**Table of net spin moments per atom for crystals that contain manganese**

My calculations with RPBE in GPAW 26.7.0 gave the net spin moments per atom of the 14 crystals that contain manganese shown in the table. The atomic positions and cell shapes come from a relaxation that I had done before with PBE. The mean atomic mass follows from the formula of each crystal and was not obtained from the calculations.

```
crystal        structure  net moment per atom (μB)  mean atomic mass (u)
MnHg3             P4/mmm                      0.00                164.18
Mn5PbTe5Se          P3m1                      2.06                 99.91
MnCdSe2            I-42d                      0.00                 81.32
MnGa4              Im-3m                      0.00                 66.77
MnCu2SnSe2S2        Fmm2                      0.61                 65.35
MnCu2SnSe2S2     P-42_1m                      0.61                 65.35
TiMn2Co4Sb        P4/mmm                      1.36                 64.40
MnGaNi2          Heusler                      1.04                 60.51
MnNi3         Cu3Au type                      1.19                 57.75
MnCdCu4Sn2S8        Amm2                      0.31                 57.21
MnFeNi2            I-4m2                      1.85                 57.04
MnFe2CoB4             Pm                      0.55                 33.60
MnH4Br2O2           C2/m                      0.56                 27.86
NaLi5MnCl8          Immm                      0.33                 26.42
```

I split the table into the 3 crystals that contain nickel and the rest. The first group has a mean net spin moment per atom of 1.36 μB, the second one of 0.58 μB. As far as this table shows, the mean atomic mass does not follow the net spin moment per atom in any obvious way.